Calculated volume per atom, density and formation energy of crystals that contain arsenic

Calculations with PBE in VASP give the volume per atom, density and formation energy of the 9 crystals that contain arsenic collected in the table. Note the difference in kind: the mean atomic mass comes from the formula, not from the calculations.

```
crystal      structure  mean atomic mass (u)  volume per atom (Å³)  density (g/cm³)  formation energy (eV/atom)
FeAs         NiAs type                  65.4                14.135            7.681                     -0.1331
Nb5As4            I4/m                  84.9                18.895            7.462                     -0.6293
In6BAs7            R3m                  87.4                27.463            5.287                     -0.0462
In3B5As8            Pm                  62.4                19.647            5.271                      0.2385
Ga3In2As3P2       Imm2                  72.6                24.779            4.862                     -0.2926
Al3Ga3As2N4         Cm                  41.3                14.585            4.706                     -0.4370
Ga3AsP2           C222                  57.7                21.756            4.402                     -0.3912
Ga5AsP4            I-4                  54.7                21.375            4.253                     -0.4051
K4Ag2AsP          Amm2                  59.8                29.996            3.308                     -0.3831
```

No crystal in the table exceeds FeAs in density, which reaches 7.681 g/cm³ there, and none falls below K4Ag2AsP, at 3.308 g/cm³. There is a tendency for mean atomic mass and density to go together: a higher mean atomic mass generally comes with a higher density.

An exception is K4Ag2AsP: its mean atomic mass is higher than that of Al3Ga3As2N4 (59.8 u against 41.3 u), yet its density is lower (3.308 g/cm³ against 4.706 g/cm³). Density is the mean atomic mass divided by the volume per atom. For K4Ag2AsP the mean atomic mass is larger than for Al3Ga3As2N4, but the volume per atom is 29.996 Å³ against 14.585 Å³, and this extra room is why K4Ag2AsP ends up less dense. The 4 crystals that contain phosphorus have a mean density of 4.206 g/cm³, the others one of 6.081 g/cm³.

It should be borne in mind that such calculations say nothing about whether each of these crystals can be prepared. Some are known only on paper.